Crystals that contain sodium: static permittivity and band gap

The static permittivity and band gap shown here were calculated for 12 crystals that contain sodium with the unnamed plane-wave code at the PBEsol level.

| crystal | structure | static relative permittivity | band gap (eV) |
|---|---|---|---|
| Na2SeO4 | Fddd | 6 | 3.538 |
| NaAgCl2 | Pmmm | 9 | 1.724 |
| NaMg2AlTe4 | I-42m | 8 | 2.153 |
| Na2MoO4 | spinel | 6 | 4.448 |
| Na3Y2ScO6 | C2/m | 16 | 4.340 |
| NaLi2TaSe3S | Cm | 4 | 2.661 |
| Na3LiAgBr2Cl3 | Imm2 | 13 | 2.668 |
| ThNaCuS3 | Cmcm | 15 | 1.823 |
| NaCl | rock salt | 6 | 5.011 |
| Na2BeSnS4 | I-4 | 9 | 2.293 |
| NaPN2 | I-42d | 10 | 4.631 |
| Na6CdCl8 | Fm-3m | 6 | 4.148 |

The band gap ranges from 1.724 eV for NaAgCl2 to 5.011 eV for NaCl. The table shows no clear relation between band gap and static permittivity. A mean band gap of 2.259 eV holds for the 3 crystals that contain sulfur. The rest average 3.629 eV. For NaLi2TaSe3S the band gap is 2.661 eV, for Na3LiAgBr2Cl3 it is 2.668 eV, almost the same. The static permittivity, by contrast, is 4 for NaLi2TaSe3S and 13 for Na3LiAgBr2Cl3. These results do not establish that all of the crystals can be synthesized, and some exist only as calculated structures.